Calculated mean nearest-neighbour distance, bulk modulus and density of states near the Fermi level of crystals that contain lanthanum

The table below lists the mean nearest-neighbour distance, bulk modulus and density of states near the Fermi level of 6 crystals that contain lanthanum, as calculated with r2SCAN+rVV10 in VASP 6.6.1.

<table>
<tr><th>crystal</th><th>mean nearest-neighbour distance (Å)</th><th>bulk modulus (GPa)</th><th>DOS within 0.2 eV of the Fermi level (states/eV per atom)</th></tr>
<tr><td>LaPbBi2 (P4/mmm)</td><td>3.46</td><td>55</td><td>0.60</td></tr>
<tr><td>LaIn (CsCl type)</td><td>3.41</td><td>54</td><td>0.45</td></tr>
<tr><td>LaCd (CsCl type)</td><td>3.39</td><td>47</td><td>1.30</td></tr>
<tr><td>La3InO (Pm-3m)</td><td>2.74</td><td>73</td><td>0.57</td></tr>
<tr><td>LaRh3B (Pm-3m)</td><td>2.30</td><td>184</td><td>0.71</td></tr>
<tr><td>LaB6 (Pm-3m)</td><td>1.86</td><td>182</td><td>0.12</td></tr>
</table>

- In most cases, the crystals whose mean nearest-neighbour distance is larger are those whose bulk modulus is lower.
- One exception is LaPbBi2. Its mean nearest-neighbour distance of 3.46 Å exceeds the 3.39 Å of LaCd, while its bulk modulus, at 55 GPa, is higher than that of LaCd, at 47 GPa.
- Among these crystals, LaRh3B has the highest bulk modulus and LaCd the lowest.